For 11 crystals with the cubic perovskite structure I ran PET-OMat-S calculations in UPET to get the lattice parameter a and Debye temperature. The values are in the table.

| crystal | a (Å) | elastic Debye temperature (K) |
|---|---|---|
| SrRuO3 | 3.97 | 446 |
| KPdF3 | 4.30 | 301 |
| BaRuO3 | 4.05 | 440 |
| KTaO3 | 4.03 | 590 |
| SmAgO3 | 4.05 | 328 |
| CsCaCl3 | 5.47 | 225 |
| CsBaI3 | 6.79 | 85 |
| FeBiTe3 | 5.12 | 111 |
| CsBiO3 | 4.42 | 355 |
| BaZrO3 | 4.23 | 519 |
| KMgF3 | 4.05 | 526 |

I see a tendency for the lattice parameter a to be smaller where the Debye temperature is higher. Compare BaZrO3 and BaRuO3. The Debye temperature of BaZrO3 is higher (519 K against 440 K), and still its lattice parameter a is larger (4.23 Å against 4.05 Å). The lattice parameter a runs from 3.97 Å for SrRuO3 up to 6.79 Å for CsBaI3. The 3 crystals that contain caesium have a mean lattice parameter a of 5.56 Å, the others one of 4.22 Å.